Films with (100) faces that contain germanium: work function, surface energy and mean nearest-neighbour distance

We calculated work function, surface energy and mean nearest-neighbour distance for 7 films with (100) faces that contain germanium. All values come from PBE calculations carried out in GPAW 26.7.0.

```
crystal,crystal structure,film,work function (eV),surface energy (J/m²),mean nearest-neighbour distance (Å)
MoSiGe(100),I4mm,6.6 Å,4.6,2.24,2.579
ZrGe(100),Pnma,3.5 Å,3.2,1.94,2.673
CoGe(100),C2/m,17.4 Å,4.5,1.68,2.382
CoIrSiGe(100),P2_1,9.4 Å,4.6,1.17,2.394
Si2Ge2SnC(100),Imm2,7.7 Å,4.7,1.05,2.098
Si2Ge3Pb(100),I-4m2,4.1 Å,4.3,0.60,2.552
NaCdAu2Ge2(100),Imm2,4.3 Å,3.4,0.50,2.650
```

In work function, the table spans from ZrGe(100), at 3.2 eV, up to Si2Ge2SnC(100), at 4.7 eV. As a rule, though not without exceptions, the mean nearest-neighbour distance is smaller for crystals whose work function is larger. The comparison of MoSiGe(100) with CoGe(100) runs against the tendency: the work function of MoSiGe(100) is larger (4.6 eV against 4.5 eV), whereas its mean nearest-neighbour distance is larger (2.579 Å against 2.382 Å). The mean work function is 4.5 eV for the 4 crystals that contain silicon and 3.7 eV for all other entries.